For 12 crystals that contain hafnium, the density, formation energy and minimum optical phonon frequency were calculated with SevenNet-0 in SevenNet, and the results are collected in the table.

| crystal | density (g/cm³) | formation energy (eV/atom) | min. optical phonon at Γ (cm⁻¹) |
|---|---|---|---|
| ZrHf2NbO8 (P-42m) | 8.2 | -3.1625 | 42.8 |
| SrHf2PbO6 (Amm2) | 8.8 | -3.0172 | 51.4 |
| BaHfSO2 (P4/mmm) | 6.9 | -2.7633 | -77.1 |
| ZrHfGe2O6 (Pmm2) | 6.0 | -2.3226 | -263.1 |
| HfNbPb2O6 (I4mm) | 9.1 | -2.2527 | -34.9 |
| ZrHfGe2O6 (P4/mmm) | 6.1 | -2.0697 | -294.4 |
| HfNbIr2O8 (C2/m) | 9.2 | -1.8910 | 60.7 |
| HfSn3O6 (P4/mmm) | 7.4 | -1.8908 | -176.8 |
| Hf6C5N (P-3m1) | 12.8 | -1.1570 | 59.9 |
| HfTa2Nb4N7 (C2/m) | 10.8 | -1.1353 | 71.4 |
| ZrHf5N2 (C2) | 11.8 | -1.0051 | 67.7 |
| HfCo2NiSi4 (Pm) | 7.3 | -0.4679 | 85.5 |

The minimum optical phonon frequency ranges from -294.4 cm⁻¹ for ZrHfGe2O6 (P4/mmm) to 85.5 cm⁻¹ for HfCo2NiSi4. The minimum optical phonon frequency generally follows the density. A higher density usually comes with a higher minimum optical phonon frequency, though not in every case.

HfNbPb2O6 and HfCo2NiSi4 go against this tendency. The density of HfNbPb2O6 is higher (9.1 g/cm³ against 7.3 g/cm³), while its minimum optical phonon frequency is lower: -34.9 cm⁻¹ against 85.5 cm⁻¹. HfSn3O6 and HfCo2NiSi4 have nearly the same density (7.4 g/cm³ and 7.3 g/cm³) but clearly different values of the minimum optical phonon frequency: -176.8 cm⁻¹ and 85.5 cm⁻¹. A negative entry in the phonon table should be read as an imaginary frequency. Such a frequency means that this form of the structure is not stable.